The table below lists the volume per atom and effective hole mass of 7 crystals that contain titanium, as calculated with MS2 in VASP 6.6.1.

```
crystal     structure  volume per atom (Å³)  hole mass (mₑ)
TiGe3O8          Immm                  9.81            1.48
PbTiO3           Amm2                 12.20            0.45
TiSnO3           Amm2                 12.35            0.43
TiSnPb2O6       Fm-3m                 12.73            0.52
Ba2TiSnO6      P4/mmm                 13.40            1.44
Mg4HfTiS8      P222_1                 20.68            0.76
Mg4HfTiSe8     P222_1                 24.02            0.58
```

The values of volume per atom do not follow those of effective hole mass in any recognizable pattern here. At 24.02 Å³, the volume per atom of Mg4HfTiSe8 is the largest in this set. That of TiGe3O8, at 9.81 Å³, is the smallest.